Crystals of space group Pmm2 that contain molybdenum: longitudinal speed of sound, bulk modulus, formation energy and transverse speed of sound

Using UPET with PET-OMat-S, we calculated the longitudinal speed of sound, bulk modulus, formation energy and transverse speed of sound for 6 crystals of space group Pmm2 that contain molybdenum. The table shows what came out.

| crystal | longitudinal speed of sound (km/s) | bulk modulus (GPa) | formation energy (eV/atom) | transverse speed of sound (km/s) |
|---|---|---|---|---|
| NbPtIrMo5 | 5.2 | 243.74 | -0.1590 | 2.45 |
| HfTiV2Mo8 | 5.3 | 189.60 | 0.1446 | 2.28 |
| Ru5Mo3 | 6.1 | 265.87 | 0.0123 | 3.15 |
| TaMoN2 | 7.1 | 353.84 | -0.8251 | 3.96 |
| NbMoN2 | 8.3 | 340.71 | -0.7850 | 4.63 |
| VMoN2 | 9.0 | 355.88 | -0.8501 | 5.05 |

On the whole, the transverse speed of sound goes up with the bulk modulus: where the bulk modulus is higher, the transverse speed of sound tends to be higher too. The tendency does not hold everywhere. Compare TaMoN2 and NbMoN2: the bulk modulus is 353.84 GPa for TaMoN2 and 340.71 GPa for NbMoN2, while the transverse speed of sound is 3.96 km/s for TaMoN2 and 4.63 km/s for NbMoN2, so the transverse speed of sound of TaMoN2 is lower. Among the crystals that contain nitrogen, 3 in all, the mean bulk modulus is 350.14 GPa, while the remaining crystals average 233.07 GPa. The highest bulk modulus belongs to VMoN2 (355.88 GPa). The lowest bulk modulus belongs to HfTiV2Mo8 (189.60 GPa). The series VMoN2 355.88 GPa, NbMoN2 340.71 GPa, TaMoN2 353.84 GPa swaps one element for the next one down its group, and the bulk modulus goes up at some steps and down at others.